**Computed bulk modulus, maximum zone-centre phonon frequency without LO shift and Poisson's ratio for a set of crystals of space group Imm2**

Using UPET at the PET-OMat-S level, we calculated the bulk modulus, maximum zone-centre phonon frequency without LO shift and Poisson's ratio of 17 crystals of space group Imm2. The results are tabulated below. Calculations of this kind do not show whether all of these crystals can be made, and some of them exist only on paper.

```
crystal    bulk modulus (GPa)  max. phonon at Γ, no LO shift (cm⁻¹)  Poisson's ratio
GaIn2Sb3                   38                                191.01           0.2802
CoNiIrSi6                 169                                393.58           0.3827
VNiAg                     147                                248.94           0.3511
In2BSbAs2                  57                                563.12           0.2595
In5AsP3N                   63                                384.57           0.2807
TaCrN2                    353                                671.66           0.2673
Li2GeSe3                   28                                344.29           0.3300
ZrV2CN2                   251                                652.33           0.2785
Ta5NbC3N3                 286                                756.79           0.2641
In2Se2S                    19                                326.36           0.2324
Ti3MoN2                   180                                633.44           0.3125
Ga2InSb3                   41                                201.40           0.2614
HfTi2CN2                  251                                658.82           0.2339
TiW3N2                    288                                563.96           0.3313
ZrHf3N4                   238                                629.68           0.2488
TiNb3N2                   190                                602.40           0.3513
TiTaVB3                   220                                652.46           0.2906
```

At 0.3827, the Poisson's ratio of CoNiIrSi6 is the highest in the set. At the other end, In2Se2S has a Poisson's ratio of 0.2324. In this table, the Poisson's ratio and the maximum zone-centre phonon frequency without LO shift show no clear relationship. Although the Poisson's ratio of VNiAg (0.3511) is close to that of TiNb3N2 (0.3513), their maximum zone-centre phonon frequency without LO shift differs markedly: 248.94 cm⁻¹ against 602.40 cm⁻¹.